**Results for crystals of space group P2_1/c, band gaps**

With PBE in VASP 6.6.1, the band gaps were calculated for 10 crystals of space group P2_1/c. The results are listed in the table. For the structures, an earlier relaxation with r2SCAN was used. Unlike the other columns, the mean atomic mass is taken from the formula. No calculation is needed for it.

```
crystal  mean atomic mass (u)  band gap (eV)
CaMgTe4                 95.80           1.40
TiSiO4                  23.32           1.48
RbBSe3                  66.64           1.56
SnSiO4                  35.13           2.11
SiGeO4                  27.45           2.40
ZrSiO4                  30.55           2.61
ZrO2                    41.07           3.65
MgSiO3                  20.08           4.89
Y2Si2O7                 31.45           5.06
Na3YCl6                 37.06           5.21
```

The mean atomic mass and the band gap are not related in any clear way here. Of all entries, the band gap of Na3YCl6 is largest (5.21 eV). That of CaMgTe4 is smallest (1.40 eV).